Effective hole mass and effective electron mass of crystals that contain oxygen

The table below lists the effective hole mass and effective electron mass of 10 crystals that contain oxygen, calculated with mBJ in VASP. Each crystal structure was first relaxed with PBE, and the calculations were then performed on the relaxed structures. The mean atomic mass needs no calculation, since it follows from the formula alone. Some of the crystals considered here are hypothetical, and calculations of this sort do not reveal which of them could be made.

```
crystal,structure,mean atomic mass (u),hole mass (mₑ),electron mass (mₑ)
Ge2N2O,Cmc2_1,38,1.74,0.378
ZrHf3O8,P-4m2,63,1.51,1.721
Zn5BeO6,P31m,36,1.24,0.369
ZrTiPb2O6,Imm2,65,0.66,1.171
Hf2SiSnO8,Cmm2,53,2.46,0.570
SiAs2O5,Cmc2_1,32,2.67,0.744
ZrTiPb2O6,Amm2,65,0.68,1.186
PbZrO3,cubic perovskite,69,0.62,0.347
MgZnGe2O6,R3,33,2.06,0.381
HfSnO4,P-4m2,60,1.80,0.383
```

The largest effective hole mass here is that of SiAs2O5, 2.67 mₑ, and the smallest is found for PbZrO3, 0.62 mₑ. There is a general tendency for the mean atomic mass to fall as the effective hole mass rises: a larger effective hole mass mostly goes with a lower mean atomic mass. Compare HfSnO4 with Zn5BeO6: HfSnO4 has the larger effective hole mass (1.80 mₑ against 1.24 mₑ) but the higher mean atomic mass (60 u against 36 u). For the 3 crystals that contain lead, the mean effective hole mass comes to 0.65 mₑ. For all other crystals it is 1.93 mₑ.